11 films with (10-10) faces listed. Their density of states near the Fermi level and mean nearest-neighbour distance were calculated with PBE, run in GPAW 26.7.0.

```
crystal,crystal structure,film,DOS within 0.2 eV of the Fermi level (states/eV per atom),mean nearest-neighbour distance (Å)
GaAg2(10-10),P-62m,20.3 Å,0.345,2.752
Zr2CN(10-10),R-3m,5.7 Å,0.618,2.102
CoRh(10-10),R-3m,5.3 Å,1.531,2.501
LiAuSn(10-10),P6_3/mmc,4.1 Å,0.724,2.795
FeGe(10-10),P6/mmm,5.7 Å,0.631,2.428
Ta2V3Si(10-10),P6_3/mmc,8.6 Å,1.196,2.539
TaSiC2(10-10),P6_3mc,11.1 Å,0.290,1.931
IrRu2(10-10),–,"7 Å, Ir at the surface",1.036,2.618
NiAs(10-10),NiAs type,6.3 Å,0.877,2.385
BaCu(10-10),P6_3/mmc,3.9 Å,0.926,2.759
NiPdBi2(10-10),P-3m1,14.7 Å,0.744,2.719
```

Sorting by mean nearest-neighbour distance says little about density of states near the Fermi level here. Close in mean nearest-neighbour distance, not in density of states near the Fermi level. GaAg2(10-10): 2.752 Å and 0.345 states/eV per atom. BaCu(10-10): 2.759 Å and 0.926 states/eV per atom. Largest value of density of states near the Fermi level is for CoRh(10-10) (1.531 states/eV per atom). Smallest is for TaSiC2(10-10) (0.290 states/eV per atom).